### Calculated values of volume per atom, density of states near the Fermi level and maximum zone-centre phonon frequency without LO shift: crystals that contain tantalum

Listed here are 7 crystals that contain tantalum together with their volume per atom, density of states near the Fermi level and maximum zone-centre phonon frequency without LO shift, as calculated in SIESTA at the AM05 level. No calculation is needed for the mean atomic mass, which is determined by the formula.

```
crystal,structure,volume per atom (Å³),DOS within 0.2 eV of the Fermi level (states/eV per atom),"max. phonon at Γ, no LO shift (cm⁻¹)",mean atomic mass (u)
TaN,WC type,10.62,0.0,552.1,97
TaNbC2,P4/mmm,10.95,0.3,619.4,74
Ta2C,CdI2 type,13.53,0.2,672.6,125
TaV2,cubic Laves,14.68,1.5,375.6,94
TaMo,CsCl type,16.35,0.6,230.2,138
Ta2SbPS2,Cm,18.62,0.4,393.1,96
TaGe,zinc blende,24.08,0.8,241.0,127
```

Of the crystals listed, Ta2C has the highest maximum zone-centre phonon frequency without LO shift (672.6 cm⁻¹) and TaMo the lowest (230.2 cm⁻¹). There is a broad tendency for the maximum zone-centre phonon frequency without LO shift to fall as the density of states near the Fermi level rises, with some exceptions. TaV2 does not follow this pattern: its density of states near the Fermi level is higher than that of TaMo (1.5 states/eV per atom against 0.6 states/eV per atom), yet its maximum zone-centre phonon frequency without LO shift is higher (375.6 cm⁻¹ against 230.2 cm⁻¹).